### Summary of formation energy, maximum zone-centre phonon frequency without LO shift and lattice parameter a across crystals of space group Fm-3m that contain selenium

Entries: 6 crystals of space group Fm-3m that contain selenium. Columns: formation energy, maximum zone-centre phonon frequency without LO shift and lattice parameter a, as calculated with PBEsol in VASP 6.6.1. Unlike the other columns, the mean atomic mass needs no calculation: the formula fixes it.

```
crystal      formation energy (eV/atom)  max. phonon at Γ, no LO shift (cm⁻¹)   a (Å)  mean atomic mass (u)
ScTaPb2Se6                      -0.5606                                285.96  10.118                 111.4
Ba2HfTiSe6                      -1.5060                                272.31  10.168                  97.5
Cs2SeBr6                        -1.1395                                218.32  10.677                  91.6
Ag2SeBr6                        -0.0797                                236.59   9.886                  86.0
Ba2SrSeO6                       -2.2520                                721.19   8.344                  53.7
Na6Se2ClO8F                     -1.6174                                857.35  10.392                  26.6
```

Of all entries, Na6Se2ClO8F has the highest maximum zone-centre phonon frequency without LO shift at 857.35 cm⁻¹, while Cs2SeBr6 has the lowest at 218.32 cm⁻¹. As a rule, though not without exceptions, a crystal with a higher maximum zone-centre phonon frequency without LO shift has a lower formation energy. Not every pair follows this. For ScTaPb2Se6 the maximum zone-centre phonon frequency without LO shift is 285.96 cm⁻¹, for Ba2HfTiSe6 it is 272.31 cm⁻¹, yet the formation energy of ScTaPb2Se6, at -0.5606 eV/atom, is higher than the -1.5060 eV/atom of Ba2HfTiSe6.